The 10 crystals of three elements in the table below are compared by their density and minimum direct gap, which were computed with Quantum ESPRESSO at the AM05 level.

| crystal | density (g/cm³) | minimum direct gap (eV) |
|---|---|---|
| TiGeO4 (F-43m) | 2.245 | 4.457 |
| CsNaS (P4/nmm) | 3.432 | 2.631 |
| Mg2GeO4 (spinel) | 4.319 | 3.184 |
| NaNbO3 (P4mm) | 4.358 | 2.572 |
| GaAlAs2 (P3m1) | 4.469 | 0.908 |
| CdZnS2 (P3m1) | 4.553 | 1.347 |
| GaAlSb2 (R3m) | 4.869 | 0.291 |
| MgIn2O4 (spinel) | 5.876 | 1.944 |
| BaCu2S2 (I4/mmm) | 5.939 | 0.356 |
| ScIn3N4 (P-43m) | 6.079 | 1.172 |

Of all the crystals in the table, ScIn3N4 has the highest density at 6.079 g/cm³, while TiGeO4 has the lowest density at 2.245 g/cm³. The minimum direct gap and the density appear to be inversely linked, since a larger minimum direct gap generally comes with a lower density in this set. MgIn2O4 does not follow this trend, however: its minimum direct gap is larger than that of GaAlAs2 (1.944 eV against 0.908 eV), yet its density, 5.876 g/cm³, is higher than the 4.469 g/cm³ of GaAlAs2. Another case that goes against the trend involves ScIn3N4 and GaAlSb2, where the minimum direct gap of ScIn3N4 (1.172 eV) is larger than that of GaAlSb2 (0.291 eV), while the density of ScIn3N4, at 6.079 g/cm³, is higher than that of GaAlSb2, at 4.869 g/cm³.